We calculated the substitution energy and maximum gap near the Fermi level of 13 point defects in crystals that contain copper with r2SCAN, using VASP 6.6.1. The results are shown in the table below.

```
crystal,crystal structure,defect,substitution energy (eV),max. gap near the Fermi level (eV)
GaCuSiSe4,I-4,"Cd-doped, cell of 35 atoms",0.87,1.9
CuI,zinc blende,"S-doped, cell of 32 atoms",-0.08,1.7
CuCSN,R3m,"Br-doped, cell of 32 atoms",3.37,1.3
AlCuSe2,I-42d,"Br-doped, cell of 32 atoms",2.05,0.9
Cu2O,Pn-3m,"In-doped, cell of 48 atoms",0.16,0.8
InCuO2,R-3m,"Ga-doped, cell of 28 atoms",-0.45,0.7
In4CuAg3Te8,P-4,"Cd-doped, cell of 32 atoms",0.40,0.5
Cu2ZnSnS4,I-4,"Ag-doped, cell of 32 atoms",1.66,0.5
Cu2WP2Cl2,–,"Ta-doped, sheet, cell of 28 atoms",-1.16,0.5
GaCuSe2,I-42d,"Si-doped, cell of 32 atoms",2.14,0.4
CuAgS,Pnma,"P-doped, cell of 24 atoms",0.60,0.4
CuAgHgSnS4,I-4,"Bi-doped, cell of 32 atoms",1.32,0.3
CuAgHgSiSe4,I-4,"Cd-doped, cell of 32 atoms",-0.97,0.2
```

It is natural to ask whether the substitution energy and the maximum gap near the Fermi level are linked. For the crystals in this table, there is no clear sign that they are. Of all the crystals in the table, Cd-doped GaCuSiSe4 has the largest maximum gap near the Fermi level, at 1.9 eV, and Cd-doped CuAgHgSiSe4 has the smallest maximum gap near the Fermi level, at 0.2 eV. Taking the mean maximum gap near the Fermi level over the 4 crystals that contain silver gives 0.3 eV. For the remaining crystals, the mean is 1.0 eV.